Below are the distance to the site's neighbours and change in volume per atom for 12 point defects in crystals that contain indium. All values were calculated with PBE using VASP.

| crystal | crystal structure | defect | mean distance to neighbours (Å) | change in volume (%) |
|---|---|---|---|---|
| InTl | R-3m | Zn-doped, cell of 32 atoms | 3.376 | -1.64 |
| Y2Sc2InN5 | I4/mmm | 10% C | 2.366 | 1.03 |
| CuInS2 | I-42d | Zn-doped, cell of 32 atoms | 2.381 | -1.79 |
| GaIn4Sb5 | R3m | 20% Te | 2.975 | 3.92 |
| GaIn3N4 | Pm | 16.7% Pb | 2.272 | 2.94 |
| In2SbAs | P4mm | Te-doped, cell of 32 atoms | 2.644 | 2.51 |
| In3Pd5 | Pbam | 8.33% Al | 2.853 | -1.20 |
| InBPN | R3m | 25% S | 2.179 | 1.84 |
| InN | wurtzite | S-doped, cell of 36 atoms | 2.529 | 3.27 |
| GaIn5SbP5 | P3m1 | Si-doped, cell of 48 atoms | 2.391 | -0.08 |
| InB3Sb2P2 | Pm | 25% Se | 2.027 | -0.86 |
| In3SbP2 | P3m1 | Se-doped, cell of 24 atoms | 2.789 | -0.44 |

For the change in volume per atom, the extremes are GaIn4Sb5 with 20% Te at 3.92 % and Zn-doped CuInS2 at -1.79 %. No clear connection between change in volume per atom and distance to the site's neighbours appears among the crystals listed. For the 4 crystals that contain nitrogen, the change in volume per atom averages 2.27 %. The other crystals average 0.05 %.